For 12 crystals that contain lanthanum, the elastic constant C13, elastic constant C12 and minimum optical phonon frequency were calculated with PET-OMat-S in UPET. The results are listed in the table below.

```
crystal            C13 (GPa)  C12 (GPa)  min. optical phonon at Γ (cm⁻¹)
LaTiSO2 (P4/mmm)        51.2        150                           -150.7
La2CuAu (P4/mmm)        41.6         40                             50.1
LaAl2Ga2 (P-3m1)        39.5         32                             52.5
LaGaNi2Si (I4mm)        90.3         59                             68.3
LiLaNi (P-62m)          39.0         27                             69.9
LaAlBi2O6 (R3)          48.9        134                             72.8
LaTi2SbO6 (R3)          62.9        109                             76.5
LaZnFeO4 (R3m)         111.2         89                             86.7
LiLaAg (P-6m2)          32.4         35                             87.8
LaScO3 (P-6m2)          44.1         97                             88.8
LaMg2Zn2 (I4/mmm)       33.0         57                             88.9
LaCoCuSi2 (I-4m2)       82.3         62                            123.4
```

Of the crystals listed, LaCoCuSi2 has the highest minimum optical phonon frequency, 123.4 cm⁻¹, and LaTiSO2 has the lowest, -150.7 cm⁻¹. Knowing the minimum optical phonon frequency of a crystal in this table does not allow a useful estimate of its elastic constant C13. Similar minimum optical phonon frequencies do not imply similar elastic constants C13. LaZnFeO4 has a minimum optical phonon frequency of 86.7 cm⁻¹ and LiLaAg one of 87.8 cm⁻¹, yet their elastic constants C13 are 111.2 GPa and 32.4 GPa. In the table, a negative frequency denotes an imaginary frequency. An imaginary frequency shows that the structure is not stable in this form. Such calculations leave open whether all these crystals can be made. Several of them exist only on paper.